Calculated change in volume per atom, substitution energy and distance to the site's neighbours for iodine-doped crystals

Listed here are 14 iodine-doped crystals with their change in volume per atom, substitution energy and distance to the site's neighbours, as calculated with MACE-MPA-0+D3(BJ) in MACE 0.3.16.

```
crystal     crystal structure                                                               defect  change in volume (%)  substitution energy (eV)  mean distance to neighbours (Å)
LaBr3                  P6_3/m                                            I-doped, cell of 24 atoms                 1.525                       0.7                            3.562
BiSbTe2Se                 R3m                                            I-doped, cell of 30 atoms                 2.522                      -0.3                            3.200
Bi3SbTe5Se                R3m                                            I-doped, cell of 40 atoms                 1.709                      -0.2                            3.196
SnSe2               CdI2 type                                            I-doped, cell of 27 atoms                 3.462                      -0.3                            3.049
ZnHg3Se2S2               Pmm2                                            I-doped, cell of 32 atoms                 1.998                      -0.2                            3.016
ZrHf2Se6                P-3m1                                            I-doped, cell of 36 atoms                 1.894                       0.1                            2.950
WTeSe                  P6_3mc                                            I-doped, cell of 24 atoms                 1.232                       0.1                            2.784
GaIn3Se2S2               P3m1                                            I-doped, cell of 32 atoms                 0.566                      -0.1                            2.784
Ga4TeSe3                 P3m1  I-doped, +2.4% biaxial strain in the (0001) plane, cell of 32 atoms                 0.319                       0.2                            2.764
W3MoTe2Se6               Pmm2                                            I-doped, cell of 24 atoms                 0.844                       0.1                            2.762
WTeS                    P-6m2                                            I-doped, cell of 24 atoms                 1.649                       0.3                            2.744
MoS2                      R3m                                            I-doped, cell of 48 atoms                 2.978                       1.5                            2.718
WSeS                    P-3m1                                            I-doped, cell of 24 atoms                 2.797                       1.0                            2.708
CuBS2                   I-42d                                            I-doped, cell of 32 atoms                 3.565                       2.2                            2.396
```

The largest distance to the site's neighbours in the table belongs to I-doped LaBr3 (3.562 Å), the smallest to I-doped CuBS2 (2.396 Å). On the whole, the substitution energy is lower where the distance to the site's neighbours is larger.

Compare I-doped LaBr3 and I-doped GaIn3Se2S2. Although the distance to the site's neighbours of I-doped LaBr3 (3.562 Å) is larger than that of I-doped GaIn3Se2S2 (2.784 Å), the substitution energy of I-doped LaBr3 (0.7 eV) is higher than that of I-doped GaIn3Se2S2 (-0.1 eV). The 6 crystals that contain sulfur have a mean distance to the site's neighbours of 2.728 Å. The others average 3.033 Å. Compare I-doped Ga4TeSe3 and I-doped MoS2: similar distance to the site's neighbours, 2.764 Å and 2.718 Å, but distinctly different substitution energy, 0.2 eV and 1.5 eV. The defect energies are for neutral defects, with atoms exchanged with the pure elements.